Table of band gaps for crystals that contain fluorine

We calculated band gaps for 14 crystals that contain fluorine. The method was LDA. The program was ABINIT. The results are listed below. The input structures had been relaxed with PBE+D3(BJ). Mean atomic masses were not calculated by the method. They are taken from the formula.

| crystal | structure | band gap (eV) | mean atomic mass (u) |
|---|---|---|---|
| AsH4F | Cmc2_1 | 4.7 | 16.3 |
| PF5 | I4/m | 5.8 | 21.0 |
| AsF5 | I4/m | 3.7 | 28.3 |
| LiAsNF | R3m | 1.4 | 28.7 |
| NbF5 | I4/m | 4.4 | 31.3 |
| BeBrF | Ima2 | 4.9 | 36.0 |
| AlAgNF | P3m1 | 0.0 | 42.0 |
| TaF5 | I4/m | 5.0 | 46.0 |
| BiF5 | I4/m | 1.9 | 50.7 |
| AgAsNF | R3m | 0.8 | 53.9 |
| YAgNF | P3m1 | 0.0 | 57.4 |
| InAgNF | P3m1 | 0.0 | 63.9 |
| CdHgAsF | P-6m2 | 0.0 | 101.7 |
| CdHgBiF | P-6m2 | 0.0 | 135.2 |

The mean band gap is 0.2 eV for the 4 crystals that contain silver. For the remaining crystals it is 3.2 eV. The mean atomic masses mostly run against the band gaps. A crystal with a larger band gap usually has a lower mean atomic mass. TaF5 and AsF5 are one exception to this. The band gap of TaF5 is larger (5.0 eV against 3.7 eV). Its mean atomic mass is higher (46.0 u against 28.3 u).